Each of the 7 point defects in crystals that contain oxygen in the table has been treated with HSE06@PBE in GPAW, and the gap between filled and empty levels and maximum atomic spin moment given there are the results of these calculations. The crystal structures had been relaxed beforehand with PBEsol.

\begin{tabular}{lrrrr}
\hline
crystal & crystal structure & defect & gap between filled and empty levels (eV) & max. spin moment of an atom (μB) \\
\hline
Zn2Sn3O8 & P6\_3mc & Zn vacancy (4-fold site), cell of 25 atoms & 1.185 & 0.26 \\
LaYNb2O8 & C2 & La-on-Nb antisite (site 2 of 2), cell of 24 atoms & 1.873 & 0.29 \\
SiO2 & C222\_1 & 12.5\% As & 2.079 & 0.33 \\
SiGeN2O & Cm & Ge vacancy, −2.25\% biaxial strain in the (100) plane, cell of 29 atoms & 1.690 & 0.36 \\
Zr3HfO8 & P-42m & Zr vacancy (site 1 of 2), cell of 23 atoms & 1.620 & 0.41 \\
AlGaO3 & Cm & Ga vacancy (4-fold site), cell of 29 atoms & 0.215 & 0.44 \\
LiTaO3 & R3c & Ru-doped, cell of 40 atoms & 2.551 & 1.89 \\
\hline
\end{tabular}

No crystal in the table exceeds Ru-doped LiTaO3 in gap between filled and empty levels (2.551 eV), and none falls below the Ga vacancy in AlGaO3 (0.215 eV). Ordering the crystals by maximum atomic spin moment does not bring any clear order into their values of gap between filled and empty levels.